## Table of distance to the site's neighbours, substitution energy and change in volume per atom for point defects in crystals that contain silicon

GPAW was used with PBEsol to calculate distance to the site's neighbours, substitution energy and change in volume per atom. The calculations cover 12 point defects in crystals that contain silicon. The table below gives the results.

| crystal | crystal structure | defect | mean distance to neighbours (Å) | substitution energy (eV) | change in volume (%) |
|---|---|---|---|---|---|
| TaSiAs | P4/nmm | Hf-doped, cell of 24 atoms | 2.713 | -0.64 | 1.01 |
| W2MoSi6 | C222 | Re-doped, cell of 36 atoms | 2.617 | 1.26 | -0.06 |
| Ta5Si3 | P6_3/mcm | Mo-doped, cell of 32 atoms | 2.598 | -0.02 | -0.58 |
| NiSiAs | half-Heusler | Sn-doped, cell of 24 atoms | 2.576 | 0.39 | 2.83 |
| SiGe3 | Cm | Al-doped, cell of 36 atoms | 2.449 | 0.45 | 0.34 |
| Si3Sn | P-4m2 | Al-doped, cell of 32 atoms | 2.439 | 0.20 | -1.06 |
| Si3GeC2 | Pmm2 | In-doped, cell of 24 atoms | 2.321 | 0.13 | 3.09 |
| ZrSiC2 | P6_3mc | Lu-doped, +1% biaxial strain in the (0001) plane, cell of 32 atoms | 2.225 | 1.45 | 0.43 |
| SiGe | C2/m | Co-doped, cell of 32 atoms | 2.214 | 1.36 | -1.39 |
| Si5Ge3 | Cm | B-doped, cell of 32 atoms | 2.053 | 0.70 | -3.02 |
| SiC | zinc blende | B-doped, cell of 54 atoms | 1.939 | 2.26 | 0.82 |
| TiSiC2 | P3m1 | B-doped, cell of 36 atoms | 1.760 | 2.99 | -1.67 |

Of all crystals in the table, B-doped TiSiC2 has the highest substitution energy, with 2.99 eV. Hf-doped TaSiAs has the lowest, with -0.64 eV. As a rule, the distance to the site's neighbours is smaller in crystals whose substitution energy is higher. Re-doped W2MoSi6 and In-doped Si3GeC2 are an example of an exception. Although the substitution energy of Re-doped W2MoSi6 is higher, at 1.26 eV against 0.13 eV, its distance to the site's neighbours is larger, at 2.617 Å against 2.321 Å. Consider the 4 crystals that contain carbon. Their substitution energy averages 1.71 eV. The remaining crystals average 0.46 eV.

All defects are treated as neutral. The defect energies assume that atoms are exchanged with the pure elements.